Table of formation energy, volume per atom, minimum direct gap and shear modulus for crystals that contain aluminium

The table gives calculated values for 13 crystals that contain aluminium. It shows the formation energy, volume per atom, minimum direct gap and shear modulus. We used PBE in Quantum ESPRESSO for all of them.

| crystal | structure | formation energy (eV/atom) | volume per atom (Å³) | minimum direct gap (eV) | shear modulus (GPa) |
|---|---|---|---|---|---|
| Sc2AlN3 | I4/mmm | −1.5727 | 10.6 | 0.44 | 155.63 |
| Sc4AlInN6 | Cmmm | −1.3349 | 11.3 | 0.54 | 137.02 |
| Al2MoO6 | P4_2/mnm | −2.4548 | 9.8 | 0.86 | 124.83 |
| LaAlO3 | R-3c | −3.2738 | 11.2 | 4.10 | 91.92 |
| Ti2AlCuO6 | R3 | −2.5398 | 10.1 | 1.03 | 75.30 |
| AlGaCu2O4 | C2/m | −1.6607 | 10.8 | 1.40 | 68.13 |
| CdAl2O4 | spinel | −2.4018 | 10.9 | 2.66 | 67.46 |
| AlIn3N4 | P3m1 | −0.1944 | 14.6 | 0.18 | 60.77 |
| Sc2AlN3 | I-4m2 | −1.4631 | 13.2 | 2.42 | 54.73 |
| Al3GaS6 | R3 | −0.8972 | 17.8 | 2.06 | 45.75 |
| AlInS3 | R3c | −0.7550 | 19.9 | 1.49 | 36.49 |
| AlCl3 | R-3c | −1.3893 | 21.2 | 3.15 | 30.84 |
| Al2GaInSb4 | P-42m | −0.1484 | 31.6 | 0.28 | 26.23 |

In most cases, a larger volume per atom goes with a lower shear modulus. There may be exceptions. Sc4AlInN6 does not fit the trend when compared with Ti2AlCuO6. It has the larger volume per atom of the two (11.3 Å³ and 10.1 Å³). However, its shear modulus is higher (137.02 GPa and 75.30 GPa). Sc2AlN3 (I4/mmm) and AlGaCu2O4 have almost the same volume per atom, 10.6 Å³ and 10.8 Å³. But their shear modulus is clearly different: 155.63 GPa for Sc2AlN3 (I4/mmm) and 68.13 GPa for AlGaCu2O4. The mean shear modulus is 115.79 GPa for the 3 crystals that contain scandium. It is 62.77 GPa for the other crystals.

Densities from PBE are usually slightly too low. This is because its volumes are slightly larger than measured.